Let's start with the table. It has 11 crystals of space group C2 that contain antimony, and the longitudinal speed of sound, estimated Vickers hardness, volume per atom and Poisson's ratio for each come from calculations with PET-OMAD-S in UPET.

```json
[
  {"crystal": "AlIn3Sb2As2", "longitudinal speed of sound (km/s)": 3.90, "estimated Vickers hardness (GPa)": 3.55, "volume per atom (Å³)": 29.8, "Poisson's ratio": 0.2957},
  {"crystal": "Al2GaInB2Sb6", "longitudinal speed of sound (km/s)": 4.29, "estimated Vickers hardness (GPa)": 4.32, "volume per atom (Å³)": 25.7, "Poisson's ratio": 0.2942},
  {"crystal": "Al2In2SbAs2P", "longitudinal speed of sound (km/s)": 4.56, "estimated Vickers hardness (GPa)": 4.30, "volume per atom (Å³)": 26.0, "Poisson's ratio": 0.2918},
  {"crystal": "Al4GaIn5Sb8As2", "longitudinal speed of sound (km/s)": 3.90, "estimated Vickers hardness (GPa)": 3.48, "volume per atom (Å³)": 30.3, "Poisson's ratio": 0.2904},
  {"crystal": "Al2GaIn2Sb4As", "longitudinal speed of sound (km/s)": 3.98, "estimated Vickers hardness (GPa)": 3.67, "volume per atom (Å³)": 29.7, "Poisson's ratio": 0.2863},
  {"crystal": "Al2Ga2InSb4As", "longitudinal speed of sound (km/s)": 4.09, "estimated Vickers hardness (GPa)": 3.88, "volume per atom (Å³)": 28.6, "Poisson's ratio": 0.2812},
  {"crystal": "Al2GaIn3Sb6", "longitudinal speed of sound (km/s)": 3.81, "estimated Vickers hardness (GPa)": 3.54, "volume per atom (Å³)": 31.7, "Poisson's ratio": 0.2769},
  {"crystal": "AlGa2In3Sb6", "longitudinal speed of sound (km/s)": 3.69, "estimated Vickers hardness (GPa)": 3.48, "volume per atom (Å³)": 31.6, "Poisson's ratio": 0.2751},
  {"crystal": "In2B2SbAs2P", "longitudinal speed of sound (km/s)": 5.05, "estimated Vickers hardness (GPa)": 7.09, "volume per atom (Å³)": 20.1, "Poisson's ratio": 0.2636},
  {"crystal": "Ga6Sb2AsP3", "longitudinal speed of sound (km/s)": 4.78, "estimated Vickers hardness (GPa)": 5.59, "volume per atom (Å³)": 23.1, "Poisson's ratio": 0.2584},
  {"crystal": "Ga6SbAs2P3", "longitudinal speed of sound (km/s)": 4.97, "estimated Vickers hardness (GPa)": 5.98, "volume per atom (Å³)": 22.2, "Poisson's ratio": 0.2560}
]
```

- Among these crystals, Al2GaIn3Sb6 has the largest volume per atom, 31.7 Å³, while In2B2SbAs2P has the smallest, 20.1 Å³.
- There's a tendency here in the other direction. Where the longitudinal speed of sound is higher, the volume per atom is usually smaller.
- If you compare Al2In2SbAs2P with Al2GaInB2Sb6, it goes against the trend. Al2In2SbAs2P has the higher longitudinal speed of sound (4.56 km/s against 4.29 km/s), and still its volume per atom (26.0 Å³) is larger than that of Al2GaInB2Sb6 (25.7 Å³).
- Take the 8 crystals that contain aluminium. Their mean volume per atom is 29.2 Å³. For the remaining crystals it's 21.8 Å³.